**Formation energy and mean nearest-neighbour distance, crystals that contain titanium**

Listed here are 7 crystals that contain titanium and their formation energy and mean nearest-neighbour distance, each value calculated by UPET with PET-OMat-S.

| crystal | structure | formation energy (eV/atom) | mean nearest-neighbour distance (Å) |
|---|---|---|---|
| Ti3CN2 | Cmmm | −1.5062 | 2.133 |
| TiAlB4 | Pmmm | −0.5129 | 1.951 |
| TiCo6Si3Ge3 | P3m1 | −0.4164 | 2.392 |
| TiNbCoSi2 | I-4m2 | −0.3844 | 2.440 |
| TiTaAl6 | C2/m | −0.3628 | 2.711 |
| TiCo4Ir2W | Amm2 | −0.3225 | 2.561 |
| TiAl2GaSb4 | P-4m2 | −0.0250 | 2.704 |

- Formation energy spans from −1.5062 eV/atom for Ti3CN2 to −0.0250 eV/atom for TiAl2GaSb4.
- On the whole, mean nearest-neighbour distance follows formation energy: the higher the formation energy, the larger the mean nearest-neighbour distance, with exceptions.
- TiAlB4 and Ti3CN2 go against this: TiAlB4 has the higher formation energy (−0.5129 eV/atom against −1.5062 eV/atom) but the smaller mean nearest-neighbour distance (1.951 Å against 2.133 Å).